For 9 crystals that contain lithium I give here the elastic constant C11, Debye temperature and mean nearest-neighbour distance. The values come from my own calculations with PET-OMat-S, run in UPET 0.3.1.

| crystal | structure | C11 (GPa) | elastic Debye temperature (K) | mean nearest-neighbour distance (Å) |
|---|---|---|---|---|
| SrLi2 | cubic Laves | 13.64 | 122.0 | 3.434 |
| LiCdSb | P6_3mc | 59.70 | 186.7 | 2.893 |
| LiHg | CsCl type | 61.73 | 202.7 | 2.887 |
| Li5MgP | P4/mmm | 54.91 | 402.9 | 2.644 |
| Li6CS | P-6m2 | 63.20 | 446.8 | 2.155 |
| Li2HfMoO6 | R3 | 198.60 | 524.0 | 1.959 |
| LiCo3C | Pm-3m | 354.33 | 554.5 | 2.013 |
| Li8NbO6 | R-3 | 162.76 | 591.7 | 1.940 |
| Li2VCo3O8 | R3m | 241.57 | 599.9 | 1.832 |

No crystal here exceeds the elastic constant C11 of LiCo3C, which is 354.33 GPa, and none falls below that of SrLi2, which is 13.64 GPa. I see a general tendency for the Debye temperature to be higher in crystals whose elastic constant C11 is higher. The Debye temperature of LiCdSb is lower than that of Li5MgP (186.7 K against 402.9 K), even though LiCdSb has the higher elastic constant C11 (59.70 GPa against 54.91 GPa). Among the crystals that contain oxygen, 3 in all, the elastic constant C11 averages 200.98 GPa. The remaining crystals average 101.25 GPa.